### Table of density of states near the Fermi level, formation energy and volume per atom for crystals of space group P4/nmm

The table below gives the density of states near the Fermi level, formation energy and volume per atom of 7 crystals of space group P4/nmm, calculated with optB88-vdW in CP2K. The mean atomic mass follows from the formula alone and was not calculated.

```
crystal   mean atomic mass (u)  DOS within 0.2 eV of the Fermi level (states/eV per atom)  formation energy (eV/atom)  volume per atom (Å³)
TaVSi                     86.7                                                        0.8                      −0.131                 15.71
SrRuN2                    54.2                                                        0.6                      −0.381                 14.69
TiTaSi                    85.6                                                        0.6                      −0.454                 16.71
HfTaSi                   129.2                                                        0.4                      −0.600                 17.90
ZrTaSi                   100.1                                                        0.5                      −0.657                 18.33
LaPd2Sb2                 119.1                                                        0.4                      −0.758                 24.00
ZrSiTe                    82.3                                                        0.2                      −0.779                 23.19
```

The formation energy is highest for TaVSi and lowest for ZrSiTe, at −0.131 eV/atom and −0.779 eV/atom. There is a general tendency for the volume per atom to be smaller where the formation energy is higher. For TaVSi and SrRuN2 the tendency is reversed. The formation energy is −0.131 eV/atom for TaVSi and −0.381 eV/atom for SrRuN2, while the volume per atom is 15.71 Å³ and 14.69 Å³, so that the volume per atom of TaVSi is larger despite its higher formation energy. Down the group, the formation energy does not change monotonically, as the series TiTaSi −0.454 eV/atom, ZrTaSi −0.657 eV/atom, HfTaSi −0.600 eV/atom shows.